### Density and volume per atom of crystals that contain antimony

Calculated values of density and volume per atom are reported here for 15 crystals that contain antimony. They were obtained with VASP at the LDA level. Unlike the other columns, the mean atomic mass is obtained from the formula alone and not from the calculations.

| crystal | mean atomic mass (u) | density (g/cm³) | volume per atom (Å³) |
|---|---|---|---|
| B2SbN (P-6m2) | 39 | 4.0 | 16.4 |
| Cs2AgSbCl6 (Fm-3m) | 71 | 4.2 | 28.0 |
| GaSb (I-4m2) | 96 | 7.1 | 22.3 |
| GaSb (wurtzite) | 96 | 5.7 | 27.7 |
| GaSb (Imm2) | 96 | 5.7 | 27.8 |
| YSb (zinc blende) | 105 | 4.5 | 39.3 |
| YSb (rock salt) | 105 | 6.3 | 27.9 |
| LaCuSb2 (P4/nmm) | 111 | 7.9 | 23.5 |
| Mo3Sb7 (Im-3m) | 114 | 8.9 | 21.4 |
| PdSb2 (Pa-3) | 117 | 8.8 | 22.0 |
| InSb3 (Fm-3m) | 120 | 7.9 | 25.3 |
| LaAgSb2 (P4/nmm) | 123 | 8.2 | 24.9 |
| LaSbTe (P4/nmm) | 129 | 7.3 | 29.4 |
| LaAuSb2 (P4/nmm) | 145 | 9.7 | 24.8 |
| AuSb2 (fluorite) | 147 | 9.6 | 25.4 |

LaAuSb2 shows the highest density of all entries, 9.7 g/cm³. At the other end of the range lies B2SbN, with 4.0 g/cm³. In most cases, a crystal whose density is higher also has a mean atomic mass that is higher.

A comparison of Mo3Sb7 and LaSbTe runs against this tendency. Mo3Sb7 has the higher density of the two (8.9 g/cm³ against 7.3 g/cm³), while its mean atomic mass (114 u) is lower than that of LaSbTe (129 u). That LaSbTe is less dense than Mo3Sb7 in spite of its heavier atoms is explained by the room these atoms occupy: the volume per atom of LaSbTe is 29.4 Å³, against 21.4 Å³. With density defined as mean atomic mass over volume per atom, this is sufficient to reverse the order.

Calculations with LDA generally underestimate volumes slightly, which leads to densities somewhat above the measured ones.